### Calculated density and mean nearest-neighbour distance of crystals of space group P4/mmm

Using the unnamed code with PBE, the density and mean nearest-neighbour distance were calculated for 7 crystals of space group P4/mmm, and the table below gives the values. The mean atomic mass in the table is not a result of the calculations but follows from the formula.

```
crystal,density (g/cm³),mean nearest-neighbour distance (Å),mean atomic mass (u)
Sr2TiNbO6,5.3,2.1463,41.2
SrZnSn2O6,6.0,2.1901,48.6
MnCdTe2,6.6,2.9824,105.6
Ba2GaSbO6,6.8,2.1660,56.2
Ti6AgAu,7.2,2.8843,74.0
TaPb2BiO6,9.5,2.2418,90.0
HfZn2Ge,9.5,2.7988,95.5
```

Where the mean nearest-neighbour distance is larger, the mean atomic mass is mostly higher too. SrZnSn2O6 and Ba2GaSbO6 run against this tendency: the mean nearest-neighbour distance of SrZnSn2O6 is larger (2.1901 Å against 2.1660 Å), yet its mean atomic mass is lower (48.6 u against 56.2 u). Among these crystals, the largest mean nearest-neighbour distance belongs to MnCdTe2 (2.9824 Å) and the smallest mean nearest-neighbour distance to Sr2TiNbO6 (2.1463 Å).